Calculated band gaps for 14 crystals of space group I4/mmm that contain oxygen are given in the table. The calculations used HSEsol as implemented in the unnamed plane-wave code. The crystal structures had been relaxed with PBEsol before these calculations. Note that the mean atomic mass column comes from the chemical formula, not from the calculations.

```
crystal      band gap (eV)  mean atomic mass (u)
KLiO                   2.8                    21
Li3SbO4                3.5                    26
KCuO                   2.9                    40
KAgO                   2.9                    54
Ba3Sc2O6               3.4                    54
Nd2CuO4                0.0                    59
Ba3Y2O6                4.0                    62
Ba2Ca3As2O2            1.9                    64
Ba3In2O6               2.1                    67
Ba2Mn3As2O2            0.0                    69
Ba2Zn3As2O2            1.0                    73
Ba3Au2O6               0.0                    82
Ba3Bi2O6               0.9                    84
Ba2Hg3As2O2            0.0                   118
```

There is a general tendency for the mean atomic mass to be lower in crystals whose band gap is larger, with some departures. Compare Ba3Y2O6 with KLiO. The band gap is 4.0 eV for Ba3Y2O6 and 2.8 eV for KLiO, so it is larger for Ba3Y2O6, yet the mean atomic mass of Ba3Y2O6, 62 u, is higher than the 21 u of KLiO. For the 4 crystals that contain arsenic, the band gap averages 0.7 eV. The remaining crystals average 2.2 eV.